# Current results on substitution energy and distance to the site's neighbours for bismuth-doped crystals

I have now computed substitution energy and distance to the site's neighbours for 12 bismuth-doped crystals with PBEsol, running VASP, and the results are collected in the following table.

| crystal | crystal structure | defect | substitution energy (eV) | mean distance to neighbours (Å) |
|---|---|---|---|---|
| La4Sb3 | I-43d | Bi-doped, cell of 28 atoms | 0.457 | 3.36 |
| In2TeC | R3m | Bi-doped, cell of 28 atoms | 1.139 | 2.88 |
| Cd4Te3Se | P-43m | Bi-doped, cell of 32 atoms | 2.094 | 2.82 |
| Cd3Hg2Te3Se2 | R3m | Bi-doped, cell of 30 atoms | 1.758 | 2.81 |
| GeSb2Te3Se | – | Bi-doped, sheet, cell of 28 atoms | 1.022 | 2.81 |
| Sn4TeS7 | R3m | Bi-doped, cell of 24 atoms | 1.138 | 2.78 |
| Pd2Si | antifluorite | Bi-doped, cell of 24 atoms | 2.555 | 2.69 |
| SnGeSiC | R3m | Bi-doped, cell of 28 atoms | 1.475 | 2.46 |
| Zr3HfN4 | Cmmm | Bi-doped, cell of 32 atoms | 7.454 | 2.38 |
| Li2NbOsO6 | R-3 | Bi-doped, cell of 40 atoms | 6.348 | 2.23 |
| TiO2 | Pbcn | Bi-doped, cell of 24 atoms | 7.083 | 2.19 |
| GeSn3O8 | Pmmm | Bi-doped, cell of 24 atoms | 2.860 | 2.17 |

I see a general tendency for a larger distance to the site's neighbours to go with a lower substitution energy. I note an exception in Bi-doped Cd4Te3Se compared with Bi-doped Sn4TeS7: its distance to the site's neighbours is larger (2.82 Å versus 2.78 Å), while its substitution energy is higher (2.094 eV versus 1.138 eV). Bi-doped TiO2 and Bi-doped GeSn3O8 have nearly the same distance to the site's neighbours (2.19 Å and 2.17 Å), yet their substitution energy differs clearly, at 7.083 eV against 2.860 eV. The defects are neutral, and their energies are for atoms exchanged with the pure elements.